Calculated minimum optical phonon frequency, formation energy and volume per atom of crystals of space group Cm that contain tin

For 12 crystals of space group Cm that contain tin, the minimum optical phonon frequency, formation energy and volume per atom were determined by calculation. The method was PBE and the code was the unnamed code. Unlike the other columns, the mean atomic mass is determined by the formula and not by calculation.

```
crystal,min. optical phonon at Γ (cm⁻¹),formation energy (eV/atom),volume per atom (Å³),mean atomic mass (u)
Si5Sn2C,45,0.38,20.581,48.7
Si3Ge3Sn2C2,47,0.35,19.170,56.4
Si3Ge4Sn2C,43,0.25,21.750,62.4
Si5Sn2Pb,43,0.24,26.295,73.1
SiSn,29,0.18,27.796,73.4
Si5GeSn2,65,0.13,24.303,56.3
SiGeSn,60,0.08,26.311,73.1
Si7Ge4Sn,44,0.06,22.578,50.5
SiSn11,31,0.04,35.263,111.2
SnPb4Te2Se3,-31,-0.47,31.686,144.0
SnPb3TeSe3,16,-0.48,31.483,138.1
Y2GeSnO7,80,-2.51,15.340,43.7
```

In broad terms, the mean atomic mass tends to be lower where the minimum optical phonon frequency is higher. SiGeSn and Si7Ge4Sn run counter to this tendency. The minimum optical phonon frequency of SiGeSn (60 cm⁻¹) exceeds that of Si7Ge4Sn (44 cm⁻¹), whereas the mean atomic mass of SiGeSn (73.1 u) is higher than that of Si7Ge4Sn (50.5 u). Likewise, Si5GeSn2 exceeds Si5Sn2C in minimum optical phonon frequency, with a higher value of 65 cm⁻¹ against 45 cm⁻¹, whilst its mean atomic mass of 56.3 u is higher than the 48.7 u obtained for Si5Sn2C. Of the crystals considered, Y2GeSnO7 has the highest minimum optical phonon frequency, at 80 cm⁻¹, whereas SnPb4Te2Se3 has the lowest, at -31 cm⁻¹. In the table of phonon frequencies, a negative value represents an imaginary frequency. Its presence shows that the structure, as given, is not stable.